## Results for crystals of space group C2 that contain oxygen, maximum zone-centre phonon frequency without LO shift, mean nearest-neighbour distance, Young's modulus and bulk modulus

Below are the maximum zone-centre phonon frequency without LO shift, mean nearest-neighbour distance, Young's modulus and bulk modulus for 13 crystals of space group C2 that contain oxygen, calculated with SevenNet-0 as implemented in SevenNet.

| crystal | max. phonon at Γ, no LO shift (cm⁻¹) | mean nearest-neighbour distance (Å) | Young's modulus (GPa) | bulk modulus (GPa) |
|---|---|---|---|---|
| Li2Ga2TeO3 | 598 | 1.98 | 43 | 45.17 |
| Si3SnO8 | 1143 | 1.66 | 43 | 11.79 |
| AlGaN2O8 | 1030 | 1.45 | 56 | 36.65 |
| Si2SnCO8 | 1125 | 1.56 | 68 | 31.61 |
| Si3CO8 | 1146 | 1.53 | 94 | 30.09 |
| LaLuSi2O7 | 958 | 1.76 | 132 | 127.42 |
| SnC3O8 | 1157 | 1.43 | 136 | 87.06 |
| LaYTa2O8 | 776 | 1.99 | 147 | 132.93 |
| HfCdSi2O7 | 1005 | 1.73 | 148 | 147.35 |
| CdSi2GeO7 | 988 | 1.71 | 160 | 153.84 |
| ScInSi2O7 | 1106 | 1.73 | 161 | 150.18 |
| LuScSi2O7 | 1070 | 1.74 | 171 | 148.67 |
| ScAlSi2O7 | 1066 | 1.70 | 195 | 162.86 |

As a rough rule in this table, the mean nearest-neighbour distance is smaller for crystals whose maximum zone-centre phonon frequency without LO shift is higher, although not every pair follows it. One pair that goes against the trend is Si3SnO8 and AlGaN2O8. The maximum zone-centre phonon frequency without LO shift is 1143 cm⁻¹ for Si3SnO8 and 1030 cm⁻¹ for AlGaN2O8, while the mean nearest-neighbour distance is 1.66 Å and 1.45 Å, so the mean nearest-neighbour distance of Si3SnO8 is larger despite its higher maximum zone-centre phonon frequency without LO shift. Of all the entries, LaYTa2O8 shows the largest mean nearest-neighbour distance (1.99 Å) and SnC3O8 the smallest (1.43 Å).